# Computed lattice parameter b, Fermi velocity, density of states near the Fermi level and mean nearest-neighbour distance, crystals of space group Amm2

The table lists the lattice parameter b, Fermi velocity, density of states near the Fermi level and mean nearest-neighbour distance of 9 crystals of space group Amm2, calculated with LDA in VASP 6.6.1.

| crystal | b (Å) | mean Fermi velocity (×10⁵ m/s) | DOS within 0.2 eV of the Fermi level (states/eV per atom) | mean nearest-neighbour distance (Å) |
|---|---|---|---|---|
| ZrTiGe2 | 3.7964 | 3.56 | 0.418 | 2.6266 |
| BaHfPt2 | 3.6175 | 3.15 | 0.719 | 2.7866 |
| LaHfPt2 | 3.5605 | 4.43 | 0.618 | 2.8268 |
| SrHfPt2 | 3.4300 | 4.63 | 0.513 | 2.7546 |
| CaHfPt2 | 3.3803 | 4.60 | 0.506 | 2.7347 |
| NbWB2 | 3.2003 | 6.00 | 0.365 | 2.0963 |
| CdCu | 2.8293 | 12.43 | 0.312 | 2.6335 |
| FeNiB2 | 2.8066 | 2.29 | 0.499 | 1.9401 |
| CuAu | 2.6807 | 11.82 | 0.245 | 2.5725 |

Crystals with a higher density of states near the Fermi level mostly have a lower Fermi velocity. Compare LaHfPt2 and FeNiB2: LaHfPt2 has the higher density of states near the Fermi level (0.618 states/eV per atom, 0.499 states/eV per atom), but the higher Fermi velocity (4.43 ×10⁵ m/s, 2.29 ×10⁵ m/s). The tendency fails for SrHfPt2 and ZrTiGe2 too. With 0.513 states/eV per atom against 0.418 states/eV per atom, the density of states near the Fermi level of SrHfPt2 is higher, yet its Fermi velocity, 4.63 ×10⁵ m/s, is higher than the 3.56 ×10⁵ m/s found for ZrTiGe2. Across CaHfPt2 4.60 ×10⁵ m/s, SrHfPt2 4.63 ×10⁵ m/s, BaHfPt2 3.15 ×10⁵ m/s, where one element moves down its group, the Fermi velocity shows no steady trend.